**Crystals of four elements: mean nearest-neighbour distance and density**

Calculations with CP2K 2026.2 at the rev-vdW-DF2 level have now been completed for 15 crystals of four elements, and the table gives their mean nearest-neighbour distance and density.

```
crystal,mean nearest-neighbour distance (Å),density (g/cm³)
Al2Ga3InN6 (P31m),1.947,5.3
TaNbAg2O6 (R3),2.031,7.9
Ta2PN2F (Pc),2.128,9.1
TaMoCN (Cm),2.184,11.8
HfTiN2Cl2 (P2_1/m),2.189,5.0
Hf4Ta2NbC7 (C2/m),2.256,12.6
Hf4TaNb2C7 (Cm),2.257,11.7
AlIn3Sb3N (R3m),2.363,5.5
ZrHfTiSe6 (R3),2.618,6.0
InAgTeS (I2_12_12_1),2.619,5.4
HfTiSi3Ge (C2),2.621,6.7
K2CuBiCl6 (Fm-3m),2.736,3.3
CuAgSnBi (P3m1),2.760,8.8
InGeSbTe4 (R3m),2.995,6.3
Sn4PbTe4Se (I4/mmm),3.174,6.4
```

No clear connection between mean nearest-neighbour distance and density appears in these results. For mean nearest-neighbour distance, the range runs from 1.947 Å for Al2Ga3InN6 up to 3.174 Å for Sn4PbTe4Se. Close in mean nearest-neighbour distance, at 2.736 Å and 2.760 Å, K2CuBiCl6 and CuAgSnBi still lie well apart in density, with 3.3 g/cm³ and 8.8 g/cm³.